For 14 crystals of 5 elements, mean nearest-neighbour distance, Young's modulus and density were calculated with rigid-ion Morse using LAMMPS. The results are given below. The mean atomic mass is not a calculated result. It follows directly from the chemical formula. It cannot be concluded from these calculations that all of these crystals can be made. Some exist only on paper.

| crystal | structure | mean atomic mass (u) | mean nearest-neighbour distance (Å) | Young's modulus (GPa) | density (g/cm³) |
|---|---|---|---|---|---|
| Mg3ZnSiGeO8 | P3m1 | 26.2 | 1.7746 | 82.5 | 3.953 |
| MgZn3Si2Ge2O12 | P1 | 30.7 | 1.7195 | 94.3 | 4.322 |
| Li2Al2SiGe3O12 | P1 | 25.3 | 1.7162 | 133.7 | 3.954 |
| Mg4SiGe2SnO12 | P1 | 29.1 | 1.8123 | 141.3 | 4.299 |
| Zn4Si2GeSnO12 | R3 | 35.1 | 1.8180 | 153.6 | 5.906 |
| MgTiZnSnO6 | R3 | 35.2 | 1.9714 | 178.7 | 5.371 |
| Mg4Ti2SiGeO12 | R3 | 24.3 | 1.8757 | 212.8 | 4.003 |
| TiZn2Ni2SiO8 | Imm2 | 32.3 | 1.8084 | 222.5 | 5.353 |
| BaSrZrTiO6 | P4_2/mmc | 46.0 | 2.1617 | 227.8 | 5.690 |
| ZrSiGeSnO8 | I-4 | 36.6 | 1.7627 | 232.1 | 5.892 |
| BaSrCa2Ti4O12 | I4/mmm | 34.4 | 2.0974 | 239.6 | 4.793 |
| SrCaTiSnO6 | P4mm | 39.0 | 2.1135 | 241.1 | 5.191 |
| BaSr2Zr2SnO9 | Cmmm | 50.5 | 2.2339 | 246.1 | 5.891 |
| ZrSiGeSnO8 | P-1 | 36.6 | 1.8779 | 336.2 | 5.761 |

Crystals with a higher Young's modulus mostly have a higher mean atomic mass as well. The tendency does not hold for Mg4Ti2SiGeO12 compared with MgZn3Si2Ge2O12. Although the Young's modulus of Mg4Ti2SiGeO12 is higher (212.8 GPa against 94.3 GPa), its mean atomic mass, 24.3 u, is lower than the 30.7 u of MgZn3Si2Ge2O12.

ZrSiGeSnO8 (P-1) and BaSrZrTiO6 also run counter to the tendency. Of the two, ZrSiGeSnO8 (P-1) has the higher Young's modulus (336.2 GPa versus 227.8 GPa), while its mean atomic mass is lower (36.6 u versus 46.0 u). Mean Young's modulus: 260.6 GPa for the 4 crystals that contain zirconium, 170.0 GPa for the remaining crystals. The largest value of Young's modulus is found for ZrSiGeSnO8 (P-1), the smallest for Mg3ZnSiGeO8. The two values are 336.2 GPa and 82.5 GPa.